**Values of transverse speed of sound and bulk modulus calculated for crystals with the zinc-blende structure**

The 9 crystals with the zinc-blende structure in the table were treated with PBE in GPAW 26.7.0, and their transverse speed of sound and bulk modulus are given as calculated.

```
crystal  transverse speed of sound (km/s)  bulk modulus (GPa)
BN                                 10.504               374.4
SiC                                 7.657               213.6
AlN                                 6.112               194.2
GeC                                 5.059               177.0
AlP                                 4.512                82.8
SnC                                 3.596               123.8
YN                                  2.656               112.9
GaSb                                2.317                46.0
CuCl                                1.592                49.1
```

The lowest bulk modulus, 46.0 GPa, belongs to GaSb, and the highest, 374.4 GPa, to BN. Ordered by transverse speed of sound, the crystals fall roughly into the same order of bulk modulus. The trend does not hold for AlP relative to SnC. The transverse speed of sound is higher for AlP (4.512 km/s) than for SnC (3.596 km/s), while the bulk modulus is lower for AlP (82.8 GPa) than for SnC (123.8 GPa). Averaged over the 3 crystals that contain nitrogen, the bulk modulus is 227.2 GPa, against 115.4 GPa for the rest. Moving down the group gives a steady decline in bulk modulus: SiC 213.6 GPa, GeC 177.0 GPa, SnC 123.8 GPa.